# Mean nearest-neighbour distance and surface energy for a set of films with (0001) faces

Listed here are 8 films with (0001) faces with their mean nearest-neighbour distance and surface energy, each obtained from a PBEsol calculation in GPAW.

```
crystal      crystal structure    film  mean nearest-neighbour distance (Å)  surface energy (J/m²)
Ru(0001)                   hcp   6.4 Å                                 2.57                  2.926
SiO2(0001)              P3_221   9.1 Å                                 1.60                  2.345
MoSi2(0001)             P6_222   8.8 Å                                 2.49                  2.289
Zr(0001)                P6/mmm   5.2 Å                                 2.86                  2.262
Cu(0001)                   hcp   6.2 Å                                 2.51                  1.649
CrSn2(0001)             P6_222   7.4 Å                                 2.82                  0.588
BaSn3(0001)           P6_3/mmc   8.1 Å                                 3.18                  0.558
Bi(0001)                  R-3m  15.5 Å                                 3.07                  0.290
```

- Among these crystals, BaSn3(0001) has the largest mean nearest-neighbour distance (3.18 Å) and SiO2(0001) the smallest (1.60 Å).
- Looking across the table, surface energy tends to fall as mean nearest-neighbour distance rises, although the trend is not strict.
- The trend does not hold for Ru(0001) and MoSi2(0001). Although Ru(0001) has the larger mean nearest-neighbour distance (2.57 Å against 2.49 Å), its surface energy is higher: 2.926 J/m² against 2.289 J/m².